### Table of defect formation energy, outward shift of the neighbours and maximum shift of a host atom for point defects in crystals that contain rhodium

For 10 point defects in crystals that contain rhodium I calculated the defect formation energy, outward shift of the neighbours and maximum shift of a host atom with PBE, running the calculations in VASP. The results are in the table that follows.

\begin{tabular}{lrrrrr}
\hline
crystal & crystal structure & defect & defect formation energy (eV) & mean outward shift of neighbours (Å) & max. shift of a host atom (Å) \\
\hline
Zr2Rh3Mo & R-3m & Zr vacancy, cell of 23 atoms & 3.0 & -0.042 & 0.41 \\
Rh6GePb & P-6m2 & Rh vacancy (site 1 of 2), cell of 23 atoms & 0.8 & -0.025 & 0.14 \\
Al4NiRhRu2 & R-3m & Ru-on-Rh antisite, cell of 32 atoms & 0.8 & -0.021 & 0.02 \\
Ti2Al2RhRu3 & I-4m2 & Ru-on-Rh antisite, cell of 32 atoms & 0.8 & -0.020 & 0.04 \\
Al2CoRh & P4/mmm & Al vacancy, cell of 31 atoms & 2.8 & -0.017 & 0.07 \\
Al2CuRh & P4/mmm & Rh-on-Cu antisite, cell of 32 atoms & -1.7 & 0.001 & 0.01 \\
Li2ZrRh4Bi & R-3m & Li-on-Rh antisite (14-fold site), cell of 32 atoms & 0.3 & 0.012 & 0.08 \\
CuRhO2 & R-3m & Cu-on-Rh antisite, cell of 28 atoms & 0.3 & 0.026 & 0.10 \\
RhF3 & R-3c & Rh vacancy, cell of 31 atoms & 3.4 & 0.101 & 0.14 \\
MgRh2O4 & spinel & Mg vacancy, cell of 27 atoms & 4.5 & 0.172 & 0.17 \\
\hline
\end{tabular}

A larger maximum shift of a host atom usually goes with a higher defect formation energy here. Compare the Li-on-Rh antisite in Li2ZrRh4Bi with the Ru-on-Rh antisite in Al4NiRhRu2. Although the Li-on-Rh antisite in Li2ZrRh4Bi has the larger maximum shift of a host atom, 0.08 Å against 0.02 Å, its defect formation energy of 0.3 eV is lower than that of the Ru-on-Rh antisite in Al4NiRhRu2, 0.8 eV. Another case I want to point out involves the Cu-on-Rh antisite in CuRhO2 and the Ru-on-Rh antisite in Ti2Al2RhRu3. I obtain a maximum shift of a host atom of 0.10 Å for the Cu-on-Rh antisite in CuRhO2 and 0.04 Å for the Ru-on-Rh antisite in Ti2Al2RhRu3, so the Cu-on-Rh antisite in CuRhO2 has the larger maximum shift of a host atom. The defect formation energy of the Cu-on-Rh antisite in CuRhO2, however, is lower, with 0.3 eV for the Cu-on-Rh antisite in CuRhO2 against 0.8 eV for the Ru-on-Rh antisite in Ti2Al2RhRu3. Averaged over the 4 crystals that contain aluminium, the maximum shift of a host atom is 0.04 Å, compared with 0.17 Å for the remaining crystals. Of all the crystals here, the Zr vacancy in Zr2Rh3Mo has the largest maximum shift of a host atom (0.41 Å), while the Rh-on-Cu antisite in Al2CuRh has the smallest (0.01 Å). The defects are neutral, and their energies are for atoms exchanged with the pure elements.